# Minimum direct gaps across a set of crystals that contain aluminium

Calculations with HSE06+D3(BJ)-ATM in the unnamed code provide the minimum direct gaps of the 8 crystals that contain aluminium gathered in the table below. It should be said that the structures were not relaxed in these calculations but had been relaxed beforehand with PBE. The column of mean atomic masses is derived from the formulae and does not depend on the calculations.

```json
[
  {"crystal": "AlGaIn5N7", "structure": "R3m", "mean atomic mass (u)": 55, "minimum direct gap (eV)": 0.90},
  {"crystal": "AlIn6N7", "structure": "C2/m", "mean atomic mass (u)": 58, "minimum direct gap (eV)": 1.76},
  {"crystal": "Sc6AlN7", "structure": "C2/m", "mean atomic mass (u)": 28, "minimum direct gap (eV)": 1.81},
  {"crystal": "AlGa4In3P8", "structure": "Pm", "mean atomic mass (u)": 56, "minimum direct gap (eV)": 1.87},
  {"crystal": "Al2CuAuO4", "structure": "P-6m2", "mean atomic mass (u)": 47, "minimum direct gap (eV)": 2.96},
  {"crystal": "ScAl2InCd2O8", "structure": "Pm", "mean atomic mass (u)": 40, "minimum direct gap (eV)": 3.10},
  {"crystal": "AlN", "structure": "wurtzite", "mean atomic mass (u)": 20, "minimum direct gap (eV)": 5.39},
  {"crystal": "KAlF4", "structure": "I-4m2", "mean atomic mass (u)": 24, "minimum direct gap (eV)": 8.61}
]
```

Comparing the mean atomic mass with the minimum direct gap, one finds that a higher mean atomic mass goes with a smaller minimum direct gap in most of the table. The tendency does not hold everywhere. Compared with Sc6AlN7, Al2CuAuO4 has the higher mean atomic mass (47 u against 28 u) but a minimum direct gap that is larger, 2.96 eV against 1.81 eV. Grouping the crystals shows a mean minimum direct gap of 1.91 eV for the 4 that contain indium, set against 4.69 eV for all the others.